Calculated lattice parameter c and band gap, crystals of space group I-4m2 that contain tellurium

This entry records the lattice parameter c and band gap of 8 crystals of space group I-4m2 that contain tellurium. The values came from vdW-DF-C09 calculations run in SIESTA. Mean atomic mass was not a result of the runs. It was worked out from each formula.

```
crystal    c (Å)  band gap (eV)  mean atomic mass (u)
Zn2HgTe3   18.96            0.4                   119
GeBiSbTe4  12.03            0.0                   131
Zn3TeSe2   17.44            1.0                    80
PbBiSbTe4  12.53            0.0                   150
Mg3TeSe2   18.30            2.1                    60
MgZn2Te3   18.84            1.5                    90
Cd3TeSe2   18.61            0.5                   104
Zn2CdTe3   18.92            0.9                   104
```

The table showed a tendency for the band gap to be smaller in crystals whose mean atomic mass was higher. MgZn2Te3 and Zn3TeSe2 were one exception. Although MgZn2Te3 had the higher mean atomic mass (90 u, against 80 u for Zn3TeSe2), its band gap of 1.5 eV was larger than the 1.0 eV of Zn3TeSe2. For the 3 crystals that contain selenium, the mean band gap came to 1.2 eV. For the remaining crystals it came to 0.6 eV.